## Results for point defects in crystals that contain platinum: density of states near the Fermi level and distance to the site's neighbours

Using VASP 6.6.1, the density of states near the Fermi level and distance to the site's neighbours of 14 point defects in crystals that contain platinum were calculated with PBEsol. The results are tabulated below.

| crystal | crystal structure | defect | DOS within 0.4 eV of the Fermi level (states/eV per atom) | mean distance to neighbours (Å) |
|---|---|---|---|---|
| PdPtSi | I-4m2 | Ge-doped, cell of 24 atoms | 0.428 | 2.5014 |
| Fe3Pt | Cu3Au type | 12.5% Pb | 1.182 | 2.6679 |
| FeCo3Ni3Pt | Pmm2 | 16.7% Ir | 1.218 | 2.5539 |
| Hf2PtIrSi2 | Pmc2_1 | Au-doped, cell of 24 atoms | 0.424 | 2.5363 |
| PtSi | Pnma | 12.5% Ge | 0.249 | 2.6513 |
| PtSn | NiAs type | Bi-doped, cell of 32 atoms | 0.388 | 2.8139 |
| CuPt | R-3m | Zn-doped, cell of 32 atoms | 0.477 | 2.6478 |
| Cu3Pt | Cu3Au type | Au-doped, cell of 32 atoms | 0.413 | 2.6148 |
| Ni3Pt2Ru | C2/m | 16.7% Cu | 1.472 | 2.6309 |
| AuPt3 | Cu3Au type | Cu-doped, cell of 32 atoms | 1.069 | 2.7400 |
| Pt | fcc | 3.7% Ni | 1.550 | 2.7260 |
| Nb3Pt | Pm-3n | 25% Fe | 0.934 | 2.8013 |
| NiPt3SiGe3 | Pm | 16.7% Pd | 0.294 | 2.6998 |
| FeNi5Pt2 | P4/mmm | 10% Pd | 1.224 | 2.6132 |

Within this set, the distance to the site's neighbours and the density of states near the Fermi level vary without a clear connection. The crystals Au-doped Cu3Pt and FeNi5Pt2 with 10% Pd have nearly the same distance to the site's neighbours (2.6148 Å and 2.6132 Å) but clearly different values of density of states near the Fermi level (0.413 states/eV per atom and 1.224 states/eV per atom). Bi-doped PtSn shows the largest distance to the site's neighbours of the table and Ge-doped PdPtSi the smallest.